**Bulk modulus, elastic constant C44 and mean nearest-neighbour distance of crystals of three elements**

VASP calculations with r2SCAN+D3(BJ) gave the bulk modulus, elastic constant C44 and mean nearest-neighbour distance of the 8 crystals of three elements tabulated below.

<table>
<tr><th>crystal</th><th>structure</th><th>bulk modulus (GPa)</th><th>C44 (GPa)</th><th>mean nearest-neighbour distance (Å)</th></tr>
<tr><td>HfSeS</td><td>P-3m1</td><td>37.36</td><td>10.39</td><td>2.59</td></tr>
<tr><td>ZrSeS</td><td>P-3m1</td><td>36.39</td><td>10.63</td><td>2.65</td></tr>
<tr><td>TiSeS</td><td>P-3m1</td><td>40.92</td><td>15.12</td><td>2.48</td></tr>
<tr><td>ReTeS</td><td>P6_3mc</td><td>48.98</td><td>16.73</td><td>2.49</td></tr>
<tr><td>CdHgS2</td><td>P-4m2</td><td>62.18</td><td>22.65</td><td>2.54</td></tr>
<tr><td>Al4Sb3P</td><td>P-43m</td><td>64.55</td><td>46.37</td><td>2.51</td></tr>
<tr><td>AlIn3N4</td><td>P-43m</td><td>158.62</td><td>100.51</td><td>2.00</td></tr>
<tr><td>Si2SnC</td><td>I-42d</td><td>118.53</td><td>104.05</td><td>2.11</td></tr>
</table>

Where the bulk modulus is higher, the elastic constant C44 is mostly higher as well. Against this, HfSeS has a higher bulk modulus than ZrSeS (37.36 GPa against 36.39 GPa) but a lower elastic constant C44 (10.39 GPa against 10.63 GPa). Of the crystals, 5 contain sulfur. Their mean elastic constant C44 is 15.10 GPa, against 83.64 GPa for the rest.